This table holds calculated density and mean nearest-neighbour distance for 9 crystals that contain phosphorus, obtained with PET-OMAD-S+D3(BJ) in UPET 0.3.1. The mean atomic mass came from the formula, not from the calculations.

| crystal | structure | mean atomic mass (u) | density (g/cm³) | mean nearest-neighbour distance (Å) |
|---|---|---|---|---|
| Zn3P2 | P4_2/nmc | 51.6 | 5.0 | 2.32 |
| Al2Sb4As3P3 | P3m1 | 71.6 | 4.5 | 2.51 |
| AlGa4P5 | R3m | 46.1 | 3.9 | 2.33 |
| GaB3P2N2 | Pmm2 | 24.0 | 3.2 | 1.60 |
| Mg6P3Br2Cl | R32 | 36.2 | 2.6 | 2.56 |
| Ag3PS4 | Pmn2_1 | 60.4 | 5.1 | 2.20 |
| AsPTe2Se | R3m | 88.0 | 6.4 | 2.71 |
| Ga2B3P5 | Imm2 | 32.7 | 3.8 | 2.03 |
| AlIn3P4 | Pmm2 | 61.9 | 4.4 | 2.43 |

At the top of the range in mean nearest-neighbour distance stood AsPTe2Se with 2.71 Å, and at the bottom GaB3P2N2 with 1.60 Å. As a tendency, crystals with a higher mean atomic mass also showed a larger mean nearest-neighbour distance. A counterexample was Ag3PS4 compared with Mg6P3Br2Cl. Its mean atomic mass of 60.4 u exceeded the 36.2 u of Mg6P3Br2Cl, but its mean nearest-neighbour distance of 2.20 Å was smaller than the 2.56 Å of Mg6P3Br2Cl.